Results for crystals of space group P4mm: elastic constant C11 and maximum zone-centre phonon frequency without LO shift

The elastic constant C11 and maximum zone-centre phonon frequency without LO shift of 15 crystals of space group P4mm were computed in UPET at the PET-OMat-S level and are listed here.

| crystal | C11 (GPa) | max. phonon at Γ, no LO shift (cm⁻¹) |
|---|---|---|
| NbCr2MoN2 | 468.70 | 571.2 |
| Ti2TaWN2 | 371.68 | 544.0 |
| KSbSO2 | 118.43 | 525.7 |
| TiAlNiRu | 289.21 | 389.6 |
| Al3Co3CuPt | 230.88 | 382.1 |
| NiPdSi2 | 176.11 | 373.7 |
| Al3FeNi3Cu | 198.93 | 356.5 |
| Al2NiCu | 122.37 | 353.6 |
| Al2CoNi2Pt | 212.81 | 324.7 |
| Mn2Al2GaPb | 125.63 | 314.0 |
| Ti3TaNb4Ru8 | 338.24 | 284.0 |
| HfAlCu2 | 150.07 | 277.7 |
| TiNiPtRu | 198.26 | 244.5 |
| NbGaRhRu | 260.39 | 236.4 |
| TaNbW2 | 346.49 | 230.0 |

Across the table, the maximum zone-centre phonon frequency without LO shift says little about the elastic constant C11.